**Maximum zone-centre phonon frequency without LO shift and formation energy in a set of crystals of space group I4mm**

The table below lists the maximum zone-centre phonon frequency without LO shift and formation energy of 20 crystals of space group I4mm, all calculated with PBE in VASP.

```
crystal       max. phonon at Γ, no LO shift (cm⁻¹)  formation energy (eV/atom)
SnP                                            230                     −0.0183
MoSiGe                                         349                     −0.2862
SrCo2SeC                                       437                     −0.2917
Sn2Pb3Te3Se2                                   139                     −0.3970
LaAl3Ni                                        306                     −0.5618
YbNi2SiGe                                      355                     −0.6670
CaFe2AsP                                       401                     −0.6994
LaAl3Pd                                        314                     −0.7170
LaIrGe3                                        249                     −0.7280
LaAl3Pt                                        328                     −0.8623
YSc3In3N7                                      634                     −0.8927
YScGaN3                                        581                     −1.0959
KLi2AuO2                                       579                     −1.2668
Zr2HfCN2                                       554                     −1.5267
ScBiSO2                                        514                     −1.8769
ScBiSeO2                                       494                     −1.8856
TaSbO5                                         982                     −1.9056
MgTi2PbO6                                      826                     −2.5581
CaTi2PbO6                                      800                     −2.7277
SrMgTi2O6                                      820                     −2.9646
```

The maximum zone-centre phonon frequency without LO shift spans from 139 cm⁻¹ for Sn2Pb3Te3Se2 to 982 cm⁻¹ for TaSbO5. The formation energy and the maximum zone-centre phonon frequency without LO shift mostly move in opposite directions here.

SrCo2SeC and LaIrGe3 go against this. Although SrCo2SeC has the higher formation energy of the two, −0.2917 eV/atom against −0.7280 eV/atom, its maximum zone-centre phonon frequency without LO shift is higher, 437 cm⁻¹ against 249 cm⁻¹. The series LaAl3Ni 306 cm⁻¹, LaAl3Pd 314 cm⁻¹, LaAl3Pt 328 cm⁻¹ swaps one element for the next one down its group, and each step raises the maximum zone-centre phonon frequency without LO shift.